### Calculated densities of states near the Fermi level of crystals that contain oxygen

This table holds calculated densities of states near the Fermi level for 8 crystals that contain oxygen. The method was r2SCAN+rVV10, run in VASP 6.6.1. Relaxation of the structures was done first, with PBEsol. The mean atomic mass is not a calculated result. It follows from the formula.

```
crystal             DOS within 0.2 eV of the Fermi level (states/eV per atom)  mean atomic mass (u)
Ba2TiMoO6 (P4/mmm)                                                      0.253                 51.45
ScFeO3 (R3c)                                                            0.336                 29.76
ZrNbSn2O6 (Pmm2)                                                        0.179                 51.75
Nb3MoO6 (R3)                                                            0.605                 47.07
Sr2TiNbO6 (I4/m)                                                        0.211                 41.20
SrGaCO2 (P4/mmm)                                                        0.629                 40.27
La2TiRuO6 (P4/mmm)                                                      0.229                 52.28
SnPbSeO2 (P4/mmm)                                                       0.048                 87.38
```

The mean atomic mass tends to fall as the density of states near the Fermi level rises. It is mostly lower where the density of states near the Fermi level is higher. Ba2TiMoO6 and Sr2TiNbO6 break the tendency. With 0.253 states/eV per atom, the density of states near the Fermi level of Ba2TiMoO6 is higher than the 0.211 states/eV per atom of Sr2TiNbO6. Its mean atomic mass, 51.45 u, is higher than the 41.20 u of Sr2TiNbO6. For SrGaCO2, the density of states near the Fermi level is 0.629 states/eV per atom. No other crystal here reaches that. At the other end stands SnPbSeO2, with 0.048 states/eV per atom.